Computed distance to the site's neighbours and change in volume per atom of point defects in crystals that contain oxygen

The table below lists the distance to the site's neighbours and change in volume per atom of 15 point defects in crystals that contain oxygen. All values were calculated with PET-OMat-S in UPET 0.3.1.

| crystal | crystal structure | defect | mean distance to neighbours (Å) | change in volume (%) |
|---|---|---|---|---|
| LaCuSbO | P4/nmm | 12.5% Ge | 2.42 | -3.29 |
| ScAlO3 | R3c | 25% Pb | 2.36 | 11.81 |
| Sc2O3 | R-3c | 3.57% Pb | 2.36 | 1.23 |
| YNbO4 | P2/c | Ti-doped, cell of 24 atoms | 2.35 | 0.41 |
| AlGaO3 | R-3 | Hg-doped, cell of 40 atoms | 2.34 | 3.42 |
| GaCuO2 | P6_3/mmc | 25% F | 2.29 | 8.92 |
| TaNO | C2/m | Pb-doped, cell of 48 atoms | 2.27 | 1.47 |
| BaBiO3 | C2/m | 12.5% Pb | 2.25 | -0.60 |
| Mg3Zn2CdO6 | P3m1 | 16.7% N | 2.18 | 0.88 |
| CuO | P4_2/mmc | 12.5% Ag | 2.18 | 4.41 |
| ZrO2 | Pca2_1 | 6.25% Nb | 2.11 | -0.52 |
| HfO2 | P4_2/nmc | 25% Sc | 2.08 | -0.40 |
| LiTaO3 | R3c | 25% Te | 2.07 | 1.31 |
| Na3SbO4 | P2/c | 12.5% N | 2.04 | 2.18 |
| Zn5CdO6 | P3m1 | Cu-doped, cell of 36 atoms | 2.00 | -0.18 |

Of the crystals listed, ScAlO3 with 25% Pb has the largest change in volume per atom, at 11.81 %, and LaCuSbO with 12.5% Ge has the smallest change in volume per atom, at -3.29 %. The distance to the site's neighbours does not follow the change in volume per atom in any clear way across the crystals listed.